# Density, maximum zone-centre phonon frequency without LO shift, Poisson's ratio and formation energy across crystals that contain tantalum

Here are density, maximum zone-centre phonon frequency without LO shift, Poisson's ratio and formation energy for 14 crystals that contain tantalum. None of these are measured. They were calculated with PBEsol in VASP.

```
crystal,density (g/cm³),"max. phonon at Γ, no LO shift (cm⁻¹)",Poisson's ratio,formation energy (eV/atom)
YTaS4 (P2/c),5.23,427.15,0.3363,-1.395
Ba2TaRuO6 (Fm-3m),8.24,788.37,0.2817,-2.572
LuScTa2O8 (P2),8.26,816.19,0.3231,-3.336
HfTaC2 (P-4m2),10.91,734.19,0.3453,-0.211
Ta2Hg2O7 (Fd-3m),10.10,894.25,0.3031,-2.017
Ta3Al2W3 (R32),14.80,322.40,0.3057,-0.109
TaCo6W (P4/mmm),13.14,281.41,0.2651,-0.196
LiTaO3 (R-3),7.04,776.58,0.3152,-2.743
BaTaSbO6 (P312),6.26,719.14,0.3138,-2.504
TiTa2 (Cmcm),13.19,216.49,0.4196,0.070
Ta4NbP5 (P-6m2),10.40,409.22,0.2467,-1.028
HfTaC2 (P4/nmm),13.80,626.49,0.2038,-0.864
TaN (WC type),15.19,553.98,0.2155,-1.359
TaIrWMo (F-43m),17.33,216.71,0.3616,-0.085
```

The Poisson's ratio ranges from 0.2038 for HfTaC2 (P4/nmm) to 0.4196 for TiTa2. Is formation energy related to Poisson's ratio in this table? Not in any clear way. Compare Ta2Hg2O7 and Ta3Al2W3. The Poisson's ratio is almost equal (0.3031, 0.3057). The formation energy is not (−2.017 eV/atom, −0.109 eV/atom).